Results for crystals of three elements: maximum atomic spin moment and degree of spin polarisation near the Fermi level

The following table holds maximum atomic spin moment and degree of spin polarisation near the Fermi level of 7 crystals of three elements, as computed with PBEsol in the unnamed plane-wave code. We take the mean atomic mass from the formula, not from the calculations.

\begin{tabular}{lrrr}
\hline
crystal & mean atomic mass (u) & max. spin moment of an atom (μB) & degree of spin polarisation (\%) \\
\hline
Fe2Co3Cu3 (P4mm) & 60 & 2.63 & 56 \\
TiRuO4 (Cmmm) & 35 & 0.60 & 37 \\
Ni3Ag4Mo (R3m) & 88 & 0.55 & 38 \\
Fe5CoNi4 (P2/m) & 57 & 2.51 & 31 \\
MnCoNi6 (R-3m) & 58 & 2.98 & 37 \\
Co3Ni4Cu (P2/m) & 59 & 1.70 & 72 \\
VAlCo2 (Heusler) & 49 & 0.89 & 82 \\
\hline
\end{tabular}

Among these crystals, MnCoNi6 shows the largest maximum atomic spin moment (2.98 μB), while Ni3Ag4Mo shows the smallest (0.55 μB). For this set, knowing the maximum atomic spin moment tells us little about the degree of spin polarisation near the Fermi level.